**Crystals of three elements compared by Poisson's ratio and transverse speed of sound**

Below are the Poisson's ratio and transverse speed of sound of 9 crystals of three elements. Each value was computed with PET-OMat-S in UPET.

```
crystal   structure  Poisson's ratio  transverse speed of sound (km/s)
TiCo2Mo        Cmmm            0.366                             2.666
TaMnO4         C2/m            0.327                             3.034
TiCrH          Amm2            0.312                             3.623
NbGa2Ni9     P4/mmm            0.296                             3.160
Hf2RuN3      I4/mmm            0.296                             3.067
GaIn5N6        P31m            0.289                             3.049
CoNiPd2        Cmmm            0.286                             2.693
Mn4Sb3As      P-6m2            0.235                             2.303
LaY3Al8       I-42d            0.195                             3.666
```

No crystal in the table exceeds the Poisson's ratio of TiCo2Mo, which is 0.366, and none falls below that of LaY3Al8, which is 0.195. The table shows no clear relation between transverse speed of sound and Poisson's ratio.